Films with (11-20) faces that contain phosphorus: mean nearest-neighbour distance and surface energy

Table contents: mean nearest-neighbour distance and surface energy of 7 films with (11-20) faces that contain phosphorus, from MACE-MPA-0 calculations performed with MACE.

| crystal | crystal structure | film | mean nearest-neighbour distance (Å) | surface energy (J/m²) |
|---|---|---|---|---|
| BaSrPI(11-20) | R3m | 9.2 Å | 3.095 | 0.54 |
| Al2PN(11-20) | P3m1 | 7.0 Å | 1.969 | 0.61 |
| NiMoP2(11-20) | P6_3/mmc | 8.3 Å | 2.278 | 1.67 |
| Al2SbP(11-20) | R3m | 8.3 Å | 2.422 | 0.51 |
| CdSnP2(11-20) | R3m | 4.2 Å | 2.517 | 0.41 |
| AlGa2In2P5(11-20) | R3m | 8.0 Å | 2.402 | 0.60 |
| Al2InAsP2(11-20) | P3m1 | 6.0 Å | 2.381 | 0.65 |

The data show a general trend of surface energy falling with increasing mean nearest-neighbour distance. For BaSrPI(11-20) and Al2SbP(11-20) the trend does not hold: BaSrPI(11-20) has the larger mean nearest-neighbour distance (3.095 Å, 2.422 Å for Al2SbP(11-20)), and its surface energy of 0.54 J/m² is higher than the 0.51 J/m² of Al2SbP(11-20). The highest surface energy is found for NiMoP2(11-20), the lowest surface energy for CdSnP2(11-20).